## Computed effective electron mass and band gap for crystals that contain hafnium

This table gives calculated values, not measured ones: the effective electron mass and band gap of 6 crystals that contain hafnium, obtained with mBJ in VASP. The crystal structures come from a prior relaxation with PBEsol. The calculations do not produce the mean atomic mass. It comes directly from the chemical formula.

```json
[
  {"crystal": "Hf2SiGeO8", "structure": "I-4", "electron mass (mₑ)": 1.486, "band gap (eV)": 6.4, "mean atomic mass (u)": 48.8},
  {"crystal": "Hf2SiSnO8", "structure": "I-4m2", "electron mass (mₑ)": 0.714, "band gap (eV)": 5.4, "mean atomic mass (u)": 52.6},
  {"crystal": "BaSrHf2O6", "structure": "Imm2", "electron mass (mₑ)": 0.663, "band gap (eV)": 5.4, "mean atomic mass (u)": 67.8},
  {"crystal": "KHf2BiO6", "structure": "P4/mmm", "electron mass (mₑ)": 0.611, "band gap (eV)": 3.3, "mean atomic mass (u)": 70.1},
  {"crystal": "Lu2HfSiO7", "structure": "Cm", "electron mass (mₑ)": 0.529, "band gap (eV)": 6.8, "mean atomic mass (u)": 60.8},
  {"crystal": "HfSn2Pb3O9", "structure": "P4/mmm", "electron mass (mₑ)": 0.420, "band gap (eV)": 3.5, "mean atomic mass (u)": 78.8}
]
```

Of all entries, Lu2HfSiO7 reaches the largest band gap (6.8 eV), while KHf2BiO6 shows the smallest (3.3 eV). Ranking the crystals by band gap and by mean atomic mass gives broadly opposite orders, with a larger band gap usually meaning a lower mean atomic mass. The tendency does not hold between Lu2HfSiO7 and Hf2SiGeO8: the band gap is 6.8 eV for Lu2HfSiO7 and 6.4 eV for Hf2SiGeO8, but the mean atomic mass is 60.8 u for Lu2HfSiO7 and 48.8 u for Hf2SiGeO8, so Lu2HfSiO7 has the higher mean atomic mass. Averaged over the 3 crystals that contain silicon, the band gap is 6.2 eV, compared with 4.1 eV for the rest.